The following table reports calculated Debye temperature, shear modulus and density for 16 crystals of two elements, obtained with WC in GPAW 26.7.0.

| crystal | elastic Debye temperature (K) | shear modulus (GPa) | density (g/cm³) |
|---|---|---|---|
| Mg2C (antifluorite) | 791.3 | 83 | 2.518 |
| GaN (rock salt) | 755.2 | 172 | 7.260 |
| NbP (I4_1md) | 551.8 | 114 | 6.587 |
| AlP (zinc blende) | 534.8 | 46 | 2.348 |
| NbAs (I4_1md) | 439.3 | 95 | 8.089 |
| SiSn (zinc blende) | 320.4 | 38 | 4.526 |
| BaO (rock salt) | 309.6 | 40 | 6.065 |
| LiBr (rock salt) | 280.1 | 19 | 3.597 |
| HfZn (CsCl type) | 272.1 | 52 | 11.671 |
| Na3P (ReO3 type) | 244.6 | 7 | 1.009 |
| MgSe (zinc blende) | 239.2 | 15 | 3.277 |
| InAs (zinc blende) | 236.7 | 26 | 5.604 |
| BaSe (rock salt) | 215.1 | 23 | 5.072 |
| SrTe (rock salt) | 209.9 | 22 | 4.952 |
| LiI (rock salt) | 209.1 | 15 | 4.280 |
| HgTe (zinc blende) | 135.8 | 14 | 7.872 |

A higher shear modulus is, for most of the crystals, accompanied by a higher Debye temperature. For SrTe and Na3P the trend is reversed: SrTe has the higher shear modulus of the two (22 GPa against 7 GPa), while its Debye temperature is lower (209.9 K against 244.6 K). Among the crystals considered, GaN has the highest shear modulus (172 GPa), whereas Na3P has the lowest shear modulus (7 GPa).